Comparing band gap, formation energy, mean nearest-neighbour distance and density across crystals that contain aluminium

Below are 10 crystals that contain aluminium. Their band gap, formation energy, mean nearest-neighbour distance and density come from calculations with r2SCAN, run in VASP.

| crystal | structure | band gap (eV) | formation energy (eV/atom) | mean nearest-neighbour distance (Å) | density (g/cm³) |
|---|---|---|---|---|---|
| Al2Ga3N5 | I-4m2 | 3.06 | −1.070 | 1.915 | 5.0 |
| Al2B4P3N3 | C2 | 0.00 | −0.291 | 1.733 | 3.1 |
| Al5In3Sb8 | P3m1 | 0.67 | −0.225 | 2.713 | 4.8 |
| Ti2AlW2C3 | P3m1 | 0.00 | −0.501 | 2.211 | 9.2 |
| Al2Cl5F | I4/mmm | 1.60 | −1.783 | 2.144 | 2.3 |
| Al2In2Sb3N | Cmm2 | 0.00 | −0.131 | 2.320 | 5.3 |
| Al4Cd2S7O | R3m | 1.38 | −1.251 | 2.295 | 3.8 |
| AlGaSbAs | Cm | 0.25 | −0.347 | 2.512 | 4.7 |
| LaSc2AlO6 | R3 | 4.85 | −3.681 | 2.000 | 5.1 |
| AlGa3Ag4S8 | C2 | 1.75 | −0.709 | 2.344 | 4.5 |

The formation energy and the band gap tend to move in opposite directions. A crystal with a higher formation energy usually has a smaller band gap. The tendency does not hold everywhere. Take Al5In3Sb8 and Ti2AlW2C3. The formation energy of Al5In3Sb8 is −0.225 eV/atom and that of Ti2AlW2C3 is −0.501 eV/atom, so Al5In3Sb8 has the higher formation energy. Even so, the band gap of Al5In3Sb8 is larger than that of Ti2AlW2C3, 0.67 eV compared with 0.00 eV.

The same kind of exception appears for Al2Ga3N5 and Al2Cl5F. Although Al2Ga3N5 has the higher formation energy of the two (−1.070 eV/atom against −1.783 eV/atom), its band gap of 3.06 eV is larger than that of Al2Cl5F, which is 1.60 eV. For the band gap, a mean of 0.31 eV holds for the 3 crystals that contain antimony, and a mean of 1.81 eV for the others. Not every crystal in this list is known to be makeable. Calculations like these do not settle that question, and some of the crystals exist only on paper.